Using GPAW 26.7.0 with PBEsol, we computed the density and Poisson's ratio of 8 crystals of space group Cmcm. The results are listed in the table.

| crystal | density (g/cm³) | Poisson's ratio |
|---|---|---|
| Si | 2.15 | 0.26 |
| K2NiAs2 | 3.71 | 0.26 |
| K2AgAs | 3.75 | 0.28 |
| MgZnHF3 | 3.79 | 0.31 |
| K2AuAs | 5.05 | 0.29 |
| CuAgS | 6.34 | 0.35 |
| BiCN2F | 7.10 | 0.27 |
| AgAuS | 9.31 | 0.35 |

When the crystals were compared, those with a higher density mostly also had a higher Poisson's ratio. BiCN2F and MgZnHF3 went against this. With 7.10 g/cm³, BiCN2F had a higher density than MgZnHF3, which had 3.79 g/cm³. Even so, the Poisson's ratio of BiCN2F, 0.27, was lower than that of MgZnHF3, 0.31.